In the table that follows, 7 crystals that contain sodium are listed together with their volume per atom and density, as calculated with SevenNet-0 in SevenNet.

```
crystal           volume per atom (Å³)  density (g/cm³)
K2Na5AgSe4 (Cm)                 27.186              3.1
Na2In (I4/mcm)                  32.382              2.7
NaHO (R3m)                      10.537              2.1
K2NaCoF6 (F-43m)                16.480              2.8
Na4SiO4 (P-1)                   13.242              2.6
NaNbO3 (Cmcm)                   12.360              4.4
NaCdAsO4 (Pnma)                 14.436              4.5
```

The values of the volume per atom are scattered without apparent order when they are set against the density. The relation used throughout is that the density is the quotient of the mean atomic mass and the volume per atom. Masses are taken in u and volumes in Å³, and the factor 1.6605 gives the density in g/cm³. At one end of the range lies NaCdAsO4, with a density of 4.5 g/cm³, and at the other end lies NaHO, with a density of 2.1 g/cm³.